**Table of effective hole mass and band gap for crystals that contain gallium**

The values in the table are computed ones: the effective hole mass and band gap of 10 crystals that contain gallium, from PBE runs in PySCF. The crystal structures were relaxed beforehand with PBEsol, a different method from the one used for these values. We list the mean atomic mass as well, but it is fixed by the formula and not computed in these runs.

| crystal | structure | hole mass (mₑ) | band gap (eV) | mean atomic mass (u) |
|---|---|---|---|---|
| GaInAsP | Pmm2 | 0.1 | 0.300 | 72.6 |
| ZnAlGaSe4 | I-4 | 0.3 | 1.991 | 68.3 |
| AlGaIn2As2P2 | Pmm2 | 0.1 | 0.681 | 67.3 |
| Ga2AsP | P3m1 | 0.2 | 0.875 | 61.3 |
| GaP | zinc blende | 0.2 | 1.619 | 50.3 |
| GaN | zinc blende | 0.4 | 1.737 | 41.9 |
| Ga3AlN4 | Pm | 0.6 | 2.416 | 36.5 |
| ScAlGaN3 | P3m1 | 0.7 | 1.379 | 30.6 |
| Sc2AlGaN4 | P3m1 | 4.8 | 2.608 | 30.3 |
| ScAl2GaN4 | P3m1 | 0.8 | 2.958 | 28.1 |

With nearly equal mean atomic mass (30.6 u and 30.3 u), ScAlGaN3 and Sc2AlGaN4 still end up with quite different values of the effective hole mass, 0.7 mₑ and 4.8 mₑ. If you compare two crystals from the table, the one with the higher mean atomic mass usually has the smaller effective hole mass.

Compare ZnAlGaSe4 with Ga2AsP. Although ZnAlGaSe4 has a higher mean atomic mass (68.3 u versus 61.3 u), its effective hole mass is larger (0.3 mₑ versus 0.2 mₑ). The 3 crystals that contain scandium have a mean effective hole mass of 2.1 mₑ, the others one of 0.3 mₑ.